For this comparison I took 14 crystals of space group I4/mmm that contain oxygen and calculated their volume per atom and band gap with WC, using SIESTA.

| crystal | volume per atom (Å³) | band gap (eV) |
|---|---|---|
| V2O5 | 15.27 | 0.000 |
| La2PdO4 | 14.55 | 0.000 |
| La2AuO4 | 15.11 | 0.000 |
| InCd2SbO2 | 18.45 | 0.000 |
| Mg3Pb2As2O2 | 18.64 | 0.000 |
| NaAgO | 17.14 | 1.202 |
| TiPb2O4 | 13.96 | 1.331 |
| Ta2O5 | 18.78 | 1.507 |
| Ba2TiO4 | 15.10 | 1.754 |
| Hf2N2O | 17.14 | 1.819 |
| Sr2SnO4 | 15.04 | 2.478 |
| Ba2ZrO4 | 16.73 | 2.965 |
| Ba2ScGaO4F2 | 13.55 | 3.303 |
| Ba2HfO4 | 16.48 | 3.413 |

Consider Ba2TiO4 1.754 eV, Ba2ZrO4 2.965 eV, Ba2HfO4 3.413 eV. Each step swaps one element for the next one down its group, and each step brings a rise in band gap. There is no obvious pattern connecting the volume per atom with the band gap in this set. The 4 crystals that contain barium have a mean band gap of 2.859 eV, the others one of 0.834 eV. Keep in mind that calculations of this sort leave open whether all of these crystals can be made, and some exist only on paper.